**Distance to the site's neighbours, substitution energy and change in volume per atom in point defects in crystals that contain vanadium**

The values in the following table are the distance to the site's neighbours, substitution energy and change in volume per atom of 13 point defects in crystals that contain vanadium. I obtained them from PET-MAD-S 1.6 calculations carried out in UPET.

| crystal | crystal structure | defect | mean distance to neighbours (Å) | substitution energy (eV) | change in volume (%) |
|---|---|---|---|---|---|
| Zr3VC4 | Pm-3m | Ta-doped, cell of 32 atoms | 2.3291 | -1.454 | 0.7 |
| VMo3N4 | P-3m1 | Ti-doped, cell of 32 atoms | 2.1411 | -1.170 | 0.6 |
| ZrVN2 | P-3m1 | Ti-doped, −4.5% biaxial strain in the (0001) plane, cell of 36 atoms | 2.2244 | -1.065 | -0.7 |
| V3Ge | Pm-3n | Si-doped, cell of 32 atoms | 2.6131 | -0.533 | -0.5 |
| ScVO4 | I4_1/amd | Nb-doped, cell of 36 atoms | 1.8300 | -0.223 | 1.8 |
| V3Ni | Pm-3n | Ti-doped, cell of 32 atoms | 2.7224 | 0.054 | 0.8 |
| VIr3 | Cu3Au type | W-doped, cell of 32 atoms | 2.7169 | 0.692 | 0.6 |
| V3Si | Pm-3n | Hf-doped, cell of 32 atoms | 2.8002 | 0.997 | 2.1 |
| VAl3 | I4/mmm | In-doped, cell of 36 atoms | 2.7991 | 1.361 | 1.5 |
| V2CN | P4/mmm | P-doped, cell of 32 atoms | 2.2822 | 1.397 | 3.7 |
| VC | rock salt | P-doped, cell of 32 atoms | 2.2878 | 1.445 | 4.0 |
| V6SiAs | Pm-3 | Al-doped, cell of 32 atoms | 2.6554 | 1.498 | 0.7 |
| VAlC2 | R3m | Pb-doped, cell of 28 atoms | 2.2417 | 2.885 | 3.3 |

Of the crystals listed, P-doped VC has the largest change in volume per atom, 4.0 %, and Ti-doped ZrVN2 the smallest, -0.7 %. I see a general tendency for the change in volume per atom to be larger in crystals whose substitution energy is higher.

The change in volume per atom of Al-doped V6SiAs is smaller than that of Hf-doped V3Si (0.7 % against 2.1 %), even though Al-doped V6SiAs has the higher substitution energy (1.498 eV against 0.997 eV). I compared the 4 crystals that contain carbon with the remainder. Their mean change in volume per atom is 2.9 %, that of the others 0.8 %. All defects here are neutral. Their energies refer to atoms exchanged with the pure elements.